The following table gives volume per atom and formation energy for 17 crystals of space group Fd-3m that contain germanium. The values were obtained from PBE calculations performed with VASP. The values of mean atomic mass derive from the composition, not from the calculations.

| crystal | mean atomic mass (u) | volume per atom (Å³) | formation energy (eV/atom) |
|---|---|---|---|
| Ge3Sb4 | 100.7 | 29.4 | 0.296 |
| Ge3As4 | 73.9 | 23.1 | 0.237 |
| NaGe | 47.8 | 22.1 | 0.041 |
| Cd3Fe2Ge | 86.9 | 17.3 | 0.072 |
| Ni2Hg3Ge | 132.0 | 17.0 | 0.085 |
| Ge2C | 52.4 | 15.1 | 0.851 |
| Ta3Fe2Ge | 121.2 | 14.8 | -0.240 |
| Zn6Cr7Ge2 | 60.1 | 14.8 | 0.192 |
| Ga3Ni2Ge | 66.5 | 14.8 | -0.130 |
| Ni7Au6Ge2 | 115.9 | 14.6 | 0.018 |
| Fe3Rh2Ge | 74.3 | 14.4 | 0.040 |
| Ti3Fe2Ge | 54.7 | 14.1 | -0.416 |
| Zn3Ni2Ge | 64.4 | 13.5 | -0.225 |
| Ge2Bi2O7 | 61.4 | 12.4 | -1.424 |
| Ni7Cu6Ge2 | 62.5 | 12.1 | -0.039 |
| Y2Ge2O7 | 39.6 | 11.4 | -2.618 |
| Be6Ni7Ge2 | 40.7 | 10.1 | -0.367 |

Among the crystals listed, Ge2C has the highest formation energy (0.851 eV/atom) and Y2Ge2O7 the lowest (-2.618 eV/atom). In general, the volume per atom is larger where the formation energy is higher, although the trend is not strict. Ge2C and NaGe run against this tendency. The formation energy of Ge2C is higher (0.851 eV/atom against 0.041 eV/atom), yet its volume per atom is smaller (15.1 Å³ against 22.1 Å³).